## Table of lattice parameter a and formation energy for crystals of space group P6_3mc that contain carbon

The table below lists the lattice parameter a and formation energy of 15 crystals of space group P6_3mc that contain carbon, as I calculated them with r2SCAN in the unnamed plane-wave code.

```
crystal      a (Å)  formation energy (eV/atom)
MoSiC2      3.1056                        0.22
TaC         3.4157                       -0.22
YAlCO       3.4397                       -1.88
SnC         3.5680                        0.69
TaGeC2      3.2895                        0.27
NbSiC2      3.2210                        0.03
TiTaAlC     3.0582                       -0.77
Zr2Mo2SiC3  3.2056                       -0.54
YInCO       3.6030                       -1.35
Si2GeC      3.4610                        0.35
TiNbInC     3.1317                       -0.71
SiC         3.0785                       -0.36
TiMoSiC     3.0957                       -0.59
TaAlMoC     3.0557                       -0.40
WC          3.1681                        0.47
```

No crystal here has a lattice parameter a above that of YInCO (3.6030 Å) or below that of TaAlMoC (3.0557 Å). Sorting the crystals by formation energy does not bring their lattice parameter a into any recognisable order. For the crystals that contain titanium, 3 in all, the lattice parameter a averages 3.0952 Å, while the others average 3.3009 Å.

I cannot tell from these calculations whether every crystal listed here can be made. Some are known only on paper.